# Results for germanium-doped crystals: substitution energy and change in volume per atom

For 10 germanium-doped crystals, the substitution energy and change in volume per atom were calculated with SevenNet-0 using SevenNet, and the results are given below.

\begin{tabular}{lrrrr}
\hline
crystal & crystal structure & defect & substitution energy (eV) & change in volume (\%) \\
\hline
AlGa3In2Sb6 & Pmm2 & Ge-doped, cell of 24 atoms & 0.40 & -1.7 \\
Sc2InN3 & P-3m1 & Ge-doped, +3\% biaxial strain in the (0001) plane, cell of 24 atoms & 0.87 & -0.9 \\
ScInN2 & R-3m & Ge-doped, −2\% biaxial strain in the (0001) plane, cell of 28 atoms & 0.92 & -0.7 \\
Li9Al4 & C2/m & Ge-doped, cell of 26 atoms & -0.57 & -0.3 \\
Ga3InO6 & R3 & Ge-doped, cell of 40 atoms & 1.14 & 0.1 \\
CaAlSi & P-6m2 & Ge-doped, cell of 24 atoms & -0.23 & 0.5 \\
CoSi & P2\_13 & Ge-doped, cell of 32 atoms & 0.89 & 0.8 \\
ScBSe3 & I-4m2 & Ge-doped, −1.5\% biaxial strain in the (001) plane, cell of 25 atoms & -1.22 & 2.3 \\
AlBSb2 & R3m & Ge-doped, cell of 28 atoms & -0.93 & 4.4 \\
CsPH2O4 & P2\_1/m & Ge-doped, cell of 32 atoms & 3.78 & 4.5 \\
\hline
\end{tabular}

The data give no sign of a clear connection between substitution energy and change in volume per atom. The 4 crystals that contain indium have a mean change in volume per atom of -0.8 %, the others a mean of 2.0 %. The change in volume per atom ranges from -1.7 % for Ge-doped AlGa3In2Sb6 to 4.5 % for Ge-doped CsPH2O4.